# Sheets that contain tin: mean nearest-neighbour distance and electron affinity

We compute the mean nearest-neighbour distance and electron affinity of 8 sheets that contain tin with LDA, using VASP, and collect the results in the table.

| crystal | form | mean nearest-neighbour distance (Å) | electron affinity (eV) |
|---|---|---|---|
| SnSe2 | 4 layers | 2.704 | 5.526 |
| SnPbSeS | single layer | 2.653 | 3.330 |
| GeSnSe2 | single layer | 2.602 | 4.157 |
| GeSnSe4 | single layer | 2.576 | 5.714 |
| SnS2 | turned 180°, S over a deeper S | 2.561 | 5.491 |
| HfSnS4 | single layer | 2.524 | 6.470 |
| MnSnP2Se5S | single layer | 2.272 | 4.512 |
| SnO | 2 layers | 2.207 | 3.954 |

The electron affinity does not follow the mean nearest-neighbour distance in any clear way here. The table places SnSe2 at the top in mean nearest-neighbour distance, with 2.704 Å, and SnO at the bottom, with 2.207 Å.